On the lattice parameter c, estimated Vickers hardness, mean nearest-neighbour distance and density of crystals of space group Cmc2_1

The table below lists the lattice parameter c, estimated Vickers hardness, mean nearest-neighbour distance and density of 7 crystals of space group Cmc2_1, which I calculated with PET-MAD-S 1.6 in UPET 0.3.1.

```
crystal    c (Å)  estimated Vickers hardness (GPa)  mean nearest-neighbour distance (Å)  density (g/cm³)
Si3Ge2C   5.9131                              11.5                                2.070              4.0
Ga2BP3    5.9461                              11.0                                2.107              4.0
Ga3As2N   6.0709                               8.4                                2.134              5.7
GeSn3C2   6.3343                               7.9                                2.271              6.4
Si2Ge3Sn  6.6787                               6.6                                2.440              4.6
SiGe3Sn2  6.8980                               5.6                                2.487              5.1
In3As2P   7.0020                               4.2                                2.587              5.3
```

In this table the order by mean nearest-neighbour distance is the order by estimated Vickers hardness turned upside down.